Crystals that contain tin: volume per atom, shear modulus and Poisson's ratio

Here we collect the volume per atom, shear modulus and Poisson's ratio of 14 crystals that contain tin. The values come from calculations with MACE-MPA-0, run in MACE.

```
crystal	structure	volume per atom (Å³)	shear modulus (GPa)	Poisson's ratio
Ag2AuSn	P-6m2	20.23	12.64	0.410
Ni2AgSn	Heusler	14.74	31.29	0.390
Ni2Cu3AgSn2	Amm2	14.73	37.21	0.348
Ge3Sn3N8	P-6	14.70	47.36	0.327
ScAuSn	half-Heusler	23.23	34.67	0.315
SnPb2SeS2	P3m1	27.49	19.49	0.309
Mg2GeSnO6	Cm	12.20	50.70	0.308
Si7GeSn2	Cm	23.31	33.55	0.307
TiSn3Te4S4	C2/m	28.46	11.82	0.305
Ba2SnO4	Pbam	17.69	35.65	0.304
Mg2Sn	antifluorite	25.91	21.94	0.285
SnPb5Te6	C2/m	34.97	20.36	0.273
HfSn3Se8	R-3m	28.11	16.33	0.259
La8SnPb5	I-4	34.43	22.04	0.234
```

SnPb5Te6 has the largest volume per atom in the table, 34.97 Å³. Mg2GeSnO6 has the smallest, 12.20 Å³. Crystals with a larger volume per atom mostly have a lower shear modulus.

La8SnPb5 and Ag2AuSn break the pattern. The volume per atom is 34.43 Å³ for La8SnPb5 and 20.23 Å³ for Ag2AuSn. The shear modulus is 22.04 GPa for La8SnPb5 and 12.64 GPa for Ag2AuSn, so that of La8SnPb5 is higher. The mean volume per atom is 32.30 Å³ for the 3 crystals that contain lead. It is 20.30 Å³ for the remaining ones. Compare Ni2AgSn and Ge3Sn3N8. Their volume per atom is almost equal, at 14.74 Å³ and 14.70 Å³. Their shear modulus differs, at 31.29 GPa and 47.36 GPa.